### Computed values: defect formation energy and density of states near the Fermi level of hafnium vacancies

This table holds calculated defect formation energy and density of states near the Fermi level for 12 hafnium vacancies. The method was PBE, run in Quantum ESPRESSO.

```
crystal     crystal structure                                      defect  defect formation energy (eV)  DOS within 0.4 eV of the Fermi level (states/eV per atom)
ZrHf                  WC type                Hf vacancy, cell of 35 atoms                           2.2                                                       1.05
Hf2Ge                  I4/mcm                Hf vacancy, cell of 23 atoms                           3.0                                                       0.67
Zr2HfTiN2                Amm2                Hf vacancy, cell of 23 atoms                           3.3                                                       0.63
SrHfRu2Si2               P4mm                Hf vacancy, cell of 23 atoms                           1.4                                                       0.60
HfTaAlC                 P-3m1                Hf vacancy, cell of 31 atoms                           5.5                                                       0.46
Hf3N2                    R-3m  Hf vacancy (3-fold site), cell of 34 atoms                           1.4                                                       0.45
ZrHfTiN3                 P3m1                Hf vacancy, cell of 23 atoms                           2.7                                                       0.32
Hf2TiN3                 P-3m1  Hf vacancy (site 1 of 2), cell of 47 atoms                           2.2                                                       0.32
Hf3TiN4                  Pmm2  Hf vacancy (site 1 of 3), cell of 31 atoms                           3.6                                                       0.29
Hf2PN                    R-3m                Hf vacancy, cell of 27 atoms                           2.2                                                       0.28
ZrHf3N4                  Cmmm  Hf vacancy (site 1 of 2), cell of 31 atoms                           1.9                                                       0.27
HfWN2                     P-6  Hf vacancy (6-fold site), cell of 35 atoms                           4.1                                                       0.23
```

The density of states near the Fermi level says little about the defect formation energy here. The two do not follow each other in any clear way.

Each defect carries no charge. The energies assume atoms are exchanged with the pure elements.